We calculated the formation energy, density and mean nearest-neighbour distance of 16 crystals that contain strontium with PET-OMat-S, running the calculations in UPET 0.3.1. The table gathers the results. The mean atomic mass was not calculated in the usual sense. You can get it from the formula alone.

```
crystal,structure,formation energy (eV/atom),mean atomic mass (u),density (g/cm³),mean nearest-neighbour distance (Å)
Sr2InPS6,Pmm2,-0.93,51,3.5,2.4160
Sr4Bi3,I-43d,-0.87,140,6.1,3.4222
SrPdPt,Imma,-0.76,130,10.5,2.9448
SrSnS3,R3m,-0.75,61,4.1,2.7706
Sr2AlPd2,Fdd2,-0.67,83,5.5,2.8138
NaSrP,P4/nmm,-0.64,47,2.4,2.8233
SrAg2SnS4,C2/m,-0.63,69,5.1,2.6841
SrH2,Pnma,-0.56,30,3.3,2.4780
SrPdGe3,I4mm,-0.55,82,6.4,2.6846
Sr2CaMgCu4Sb4,C2/m,-0.54,82,5.7,2.7907
Sr4PdPb,Pmn2_1,-0.45,111,4.9,3.2576
SrCaMg2H8,P-3m1,-0.22,15,1.5,1.9142
Sr2LuIn,Heusler,0.00,116,5.4,3.5937
NaSr,CsCl type,0.02,55,2.0,3.8988
SrCa,R-3m,0.03,64,2.2,4.0883
SrC6,Pm-3m,1.83,23,3.7,1.5508
```

- For density, the table runs from 1.5 g/cm³ for SrCaMg2H8 up to 10.5 g/cm³ for SrPdPt.
- As a rough rule, crystals with a higher density also tend to have a higher mean atomic mass.
- Not every pair follows this rule. SrC6 has a higher density than NaSr (3.7 g/cm³ against 2.0 g/cm³), yet its mean atomic mass is lower: 23 u against 55 u.
- Even with heavier atoms, NaSr ends up less dense than SrC6. The larger volume per atom explains this fully, since it is 45.62 Å³ for NaSr and 10.22 Å³ for SrC6.
- The 4 crystals that contain palladium have a mean density of 6.8 g/cm³. For the others the mean is 3.8 g/cm³.